# Crystals of space group P4/mmm: c-axis product of resistivity and mean free path, density of states near the Fermi level, electron–phonon coupling constant and c-axis phonon-limited resistivity at 300 K

Here we turn to 9 crystals of space group P4/mmm. Their c-axis product of resistivity and mean free path, density of states near the Fermi level, electron–phonon coupling constant and c-axis phonon-limited resistivity at 300 K, as calculated with r2SCAN in the unnamed plane-wave code, are listed in the table that follows.

| crystal | c-axis product of resistivity and mean free path (×10⁻¹⁶ Ω m²) | DOS within 0.2 eV of the Fermi level (states/eV per atom) | electron–phonon coupling λ | c-axis phonon-limited resistivity at 300 K (μΩ cm) |
|---|---|---|---|---|
| ZrHfC2 | 29.4 | 0.120 | 0.18 | 15 |
| CuPt | 9.0 | 0.912 | 0.28 | 6 |
| WMo3 | 7.7 | 0.480 | 0.37 | 7 |
| ZrTiC2 | 26.1 | 0.131 | 0.29 | 25 |
| TiAl2Co | 10.6 | 0.685 | 0.26 | 16 |
| TiAlRu2 | 9.6 | 0.586 | 0.28 | 8 |
| MgNbPt2 | 12.8 | 0.371 | 0.27 | 8 |
| Al2CuRu | 12.8 | 0.280 | 0.29 | 11 |
| ZrTiN2 | 6.4 | 0.412 | 1.09 | 22 |

The density of states near the Fermi level is highest for CuPt, where it reaches 0.912 states/eV per atom, and lowest for ZrHfC2, where it comes to 0.120 states/eV per atom. In most cases, a crystal with a higher density of states near the Fermi level has a smaller c-axis product of resistivity and mean free path, though this should be read as a tendency rather than a strict rule.

TiAl2Co is one case that doesn't fit. Its density of states near the Fermi level of 0.685 states/eV per atom is higher than the 0.412 states/eV per atom of ZrTiN2. Its c-axis product of resistivity and mean free path of 10.6 ×10⁻¹⁶ Ω m² is larger than the 6.4 ×10⁻¹⁶ Ω m² of ZrTiN2. Among the crystals, 3 contain zirconium. Their density of states near the Fermi level averages 0.221 states/eV per atom, and that of the others averages 0.552 states/eV per atom.